The entries of the following table give the band gaps of 7 crystals of space group R-3 that contain oxygen, as computed with HSE06 in the unnamed code. All structures entering these calculations had previously been relaxed with PBEsol. The mean atomic mass given in the table is not a calculated result but follows directly from the chemical formula.

| crystal | mean atomic mass (u) | band gap (eV) |
|---|---|---|
| Al2O3 | 20 | 7.757 |
| MgGeO3 | 29 | 5.816 |
| La2AlGaO6 | 47 | 5.947 |
| MgSiO3 | 20 | 8.022 |
| CdSnO3 | 56 | 2.733 |
| MgSnO3 | 38 | 4.429 |
| MgTiO3 | 24 | 5.312 |

In these crystals, a larger band gap generally goes along with a lower mean atomic mass. Comparing La2AlGaO6 with MgTiO3 shows a departure from the tendency: La2AlGaO6 has the larger band gap (5.947 eV versus 5.312 eV) but the higher mean atomic mass (47 u versus 24 u). At 8.022 eV, the band gap of MgSiO3 is largest among these crystals, and at 2.733 eV, that of CdSnO3 is smallest.